The following band gaps of 6 crystals of space group R3m that contain nitrogen were calculated with SIESTA 5.4.2 at the WC level. Before these calculations, all structures had been relaxed with PBE. Mean atomic masses are taken from the formulas, not from the calculations.

| crystal | mean atomic mass (u) | band gap (eV) |
|---|---|---|
| GaAlN2 | 31 | 2.61 |
| TaNbCN | 75 | 0.00 |
| YSc3GaN5 | 36 | 0.29 |
| YSc3BN5 | 30 | 0.00 |
| YSc2In2N5 | 48 | 1.19 |
| ZrTi4V2N7 | 34 | 0.00 |

Knowing the mean atomic mass of a crystal here says little about its band gap.